Results for point defects in crystals that contain oxygen: maximum gap near the Fermi level, defect formation energy, maximum shift of a host atom and maximum atomic spin moment

The table lists maximum gap near the Fermi level, defect formation energy, maximum shift of a host atom and maximum atomic spin moment for 14 point defects in crystals that contain oxygen. We compute all values with PBEsol in the unnamed plane-wave code.

```
crystal     crystal structure                                                               defect  max. gap near the Fermi level (eV)  defect formation energy (eV)  max. shift of a host atom (Å)  max. spin moment of an atom (μB)
ZrO2                   Pca2_1                                         Zr vacancy, cell of 23 atoms                                 3.3                         5.700                            0.9                             0.814
Na7Al3O8                  P-1                           Al vacancy (site 1 of 3), cell of 35 atoms                                 2.3                        11.992                            0.8                             0.792
Na2MoO4                spinel                                         Mo vacancy, cell of 27 atoms                                 1.9                        16.962                            0.5                             1.314
TiO2                 P4_2/mnm  Ti vacancy, −1% biaxial strain in the (001) plane, cell of 47 atoms                                 1.7                         5.626                            0.4                             0.736
LuGaO3                     Cm                           Lu vacancy (6-fold site), cell of 29 atoms                                 2.4                        10.870                            0.4                             0.398
MgZnSiO4                 Imma                                         Si vacancy, cell of 27 atoms                                 2.7                        12.138                            0.4                             0.374
Mg5ZnO6                    Cm                           Mg vacancy (site 4 of 5), cell of 35 atoms                                 2.7                         8.171                            0.2                             0.182
MgCdSiSnO6                 R3                                         Mg vacancy, cell of 69 atoms                                 2.4                         8.156                            0.2                             0.093
Sr2CrClO4                Pbcm                            O vacancy (site 2 of 2), cell of 31 atoms                                 1.3                         4.568                            0.2                             1.646
BaSrTi2O6                  Cm                           Ti vacancy (site 1 of 2), cell of 29 atoms                                 1.7                        15.015                            0.2                             0.578
Al2O3                     R-3                           Al vacancy (site 1 of 3), cell of 69 atoms                                 5.5                         4.889                            0.2                             0.277
Mg2SiO4                spinel                                         Mg vacancy, cell of 55 atoms                                 4.7                         8.279                            0.1                             0.173
SrAu2O4                I4_1/a                                         Sr vacancy, cell of 27 atoms                                 1.4                         9.095                            0.1                             0.133
BaMnO3       cubic perovskite                                         Ba vacancy, cell of 39 atoms                                 0.3                         8.303                            0.1                             2.005
```

For this set, knowing the defect formation energy tells us little about the maximum shift of a host atom. A close match in defect formation energy (5.700 eV for the Zr vacancy in ZrO2, 5.626 eV for the Ti vacancy in TiO2) goes with a clear difference in maximum shift of a host atom (0.9 Å against 0.4 Å). We treat the defects as neutral and take their energies for atoms exchanged with the pure elements.